Calculated band gap, lattice parameter b and lattice parameter a of crystals of space group P2_1 that contain nitrogen

Calculations with PBEsol in Quantum ESPRESSO gave the band gap, lattice parameter b and lattice parameter a of 7 crystals of space group P2_1 that contain nitrogen. The table below shows the results.

| crystal | band gap (eV) | b (Å) | a (Å) |
|---|---|---|---|
| Ga4AsPN2 | 0.000 | 5.747 | 6.2466 |
| YAlInN3 | 2.016 | 5.330 | 6.0478 |
| Mg2SiSnN4 | 2.277 | 5.139 | 5.6269 |
| AlInBN3 | 2.342 | 4.837 | 5.3167 |
| HfNbNO3 | 2.553 | 5.077 | 5.0324 |
| Mg2SiGeN4 | 3.427 | 5.076 | 5.3917 |
| SiGeN2O | 3.806 | 4.988 | 5.3726 |

The lattice parameter a and the lattice parameter b tend to rise together. A larger lattice parameter a usually goes with a larger lattice parameter b. SiGeN2O goes against this tendency when set beside HfNbNO3. Its lattice parameter a is larger (5.3726 Å against 5.0324 Å). Its lattice parameter b is smaller (4.988 Å against 5.077 Å). Of the crystals in the table, Ga4AsPN2 has the largest lattice parameter a, at 6.2466 Å. HfNbNO3 has the smallest, at 5.0324 Å.